## Computed mean nearest-neighbour distance and density for crystals that contain zirconium

We calculated the mean nearest-neighbour distance and density of 16 crystals that contain zirconium with MACE-MPA-0, using MACE 0.3.16, and collected the results in the table. You can get the mean atomic mass from the formula alone, without any calculation of the crystal.

```
crystal       structure  mean nearest-neighbour distance (Å)  mean atomic mass (u)  density (g/cm³)
ZrSi3O8              Pm                                 1.70                    25              2.9
Mg2Zr       cubic Laves                                 3.04                    47              3.5
ZrSi6C7             R3m                                 1.92                    25              3.6
ZrTiO4             P2_1                                 2.00                    34              5.1
Zr3SiO8            Pmm2                                 1.92                    36              5.2
Sr2ZrNbO6          Pmm2                                 2.19                    46              5.3
Zr2Al          P6_3/mmc                                 2.87                    70              5.7
ZrWO5                Pm                                 1.94                    51              5.8
Zr2TeSO2           P2_1                                 2.31                    62              6.2
Zr2NbMo3N6         P3m1                                 2.22                    54              7.9
ZrHfNiP          P2_1/m                                 2.50                    90              9.1
ZrInCuBi         P4/nmm                                 2.91                   120              9.2
Zr2Hf2TiN5         R-3m                                 2.24                    66              9.5
ZrTa7Si8           Pmmm                                 2.59                    99             10.4
ZrTaN              P31m                                 2.20                    95             10.8
ZrTa2C3            Immm                                 2.24                    82             11.6
```

Compare the mean atomic mass and mean nearest-neighbour distance columns: a higher mean atomic mass tends to go with a larger mean nearest-neighbour distance. Not every pair follows this. For ZrTaN and Mg2Zr the mean atomic mass is 95 u and 47 u, and the mean nearest-neighbour distance is 2.20 Å and 3.04 Å, so ZrTaN has the higher mean atomic mass but the smaller mean nearest-neighbour distance. Among these crystals, ZrSi3O8 has the smallest mean nearest-neighbour distance (1.70 Å) and Mg2Zr the largest (3.04 Å).